The numbers below are calculated, not measured. They give work function and density of states near the Fermi level for 7 films that contain antimony, from PBEsol runs in SIESTA.

| crystal | crystal structure | film | work function (eV) | DOS within 0.2 eV of the Fermi level (states/eV per atom) |
|---|---|---|---|---|
| B4SbAs3(110) | – | 14 Å, Sb at the surface | 4.40 | 0.05 |
| TaSb2(001) | C2/m | 21.4 Å | 4.61 | 0.31 |
| Ti3Sn2Sb2(001) | C2/m | 5.4 Å | 4.32 | 0.89 |
| BaMn2SbP(101) | – | 7 Å, Sb at the surface | 4.16 | 0.77 |
| TiSb2(101) | I4/mcm | 6.5 Å | 4.30 | 0.61 |
| Cu7Sb2(110) | – | 11 Å, Sb at the surface | 3.97 | 0.30 |
| NbSb2(110) | C2/m | 13.4 Å | 4.57 | 0.42 |

Density of states near the Fermi level and work function don't seem related here. Neither one tells you much about the other. Of all these crystals, TaSb2(001) has the largest work function and Cu7Sb2(110) the smallest. The values are 4.61 eV and 3.97 eV.